### The density of states near the Fermi level and Fermi velocity of crystals of space group P4/mmm

Calculations with PBE in GPAW 26.7.0 give the density of states near the Fermi level and Fermi velocity of 8 crystals of space group P4/mmm, collected in the table. Prior relaxation of the structures used PBEsol. The mean atomic mass requires no calculation, as the formula determines it.

\begin{tabular}{lrrr}
\hline
crystal & mean atomic mass (u) & DOS within 0.2 eV of the Fermi level (states/eV per atom) & mean Fermi velocity (×10⁵ m/s) \\
\hline
Sc2PBr & 50.2 & 1.2 & 2.701 \\
PdRh & 104.7 & 1.8 & 3.552 \\
TaNbRu2 & 119.0 & 1.1 & 4.573 \\
NbTeF2 & 64.6 & 0.6 & 4.590 \\
NbRu & 97.0 & 1.2 & 4.610 \\
GaTlTe2 & 132.3 & 0.6 & 4.981 \\
AlCuPt2 & 120.2 & 0.2 & 6.018 \\
NbWC2 & 75.2 & 0.4 & 8.112 \\
\hline
\end{tabular}

A higher Fermi velocity mostly goes with a lower density of states near the Fermi level. Compared with TaNbRu2, NbRu has a higher Fermi velocity, 4.610 ×10⁵ m/s against 4.573 ×10⁵ m/s, and nevertheless a higher density of states near the Fermi level, 1.2 states/eV per atom against 1.1 states/eV per atom. The Fermi velocity spans from 2.701 ×10⁵ m/s for Sc2PBr to 8.112 ×10⁵ m/s for NbWC2.